The table below lists the elastic constant C11 and maximum zone-centre phonon frequency without LO shift of 15 crystals of three elements, all calculated with PBEsol+D3(BJ) in SIESTA.

| crystal | structure | C11 (GPa) | max. phonon at Γ, no LO shift (cm⁻¹) |
|---|---|---|---|
| In2SeS | R3m | 73.16 | 274.85 |
| Al2SbAs | R3m | 115.63 | 371.59 |
| LuAl3O6 | R3 | 394.54 | 755.18 |
| Ca2BrCl3 | P-6m2 | 26.99 | 304.91 |
| Zn5Te2S3 | I-4m2 | 113.06 | 313.36 |
| In3BP4 | P-43m | 121.73 | 579.68 |
| Zn2PBr | P3m1 | 103.41 | 373.19 |
| RbLaF4 | R-3m | 97.72 | 432.08 |
| NaCdF3 | cubic perovskite | 139.00 | 492.42 |
| Al2SeS | R3m | 105.38 | 489.24 |
| ZnHgSe2 | P-4m2 | 96.74 | 247.92 |
| GaInSe2 | R3m | 81.19 | 275.54 |
| MgCd4Se5 | I-4m2 | 79.35 | 315.21 |
| Ga2AsP | P3m1 | 147.94 | 364.97 |
| ZnSnO3 | R32 | 280.71 | 642.64 |

As a rule, elastic constant C11 and maximum zone-centre phonon frequency without LO shift rise together in this table. Ga2AsP and Al2SeS go against this tendency. Ga2AsP has the higher elastic constant C11 (147.94 GPa against 105.38 GPa), yet its maximum zone-centre phonon frequency without LO shift is lower than that of Al2SeS: 364.97 cm⁻¹ compared with 489.24 cm⁻¹. The 3 crystals that contain aluminium have a mean elastic constant C11 of 205.18 GPa, the others one of 113.42 GPa. LuAl3O6 tops the list for elastic constant C11 with 394.54 GPa, while Ca2BrCl3 comes last with 26.99 GPa.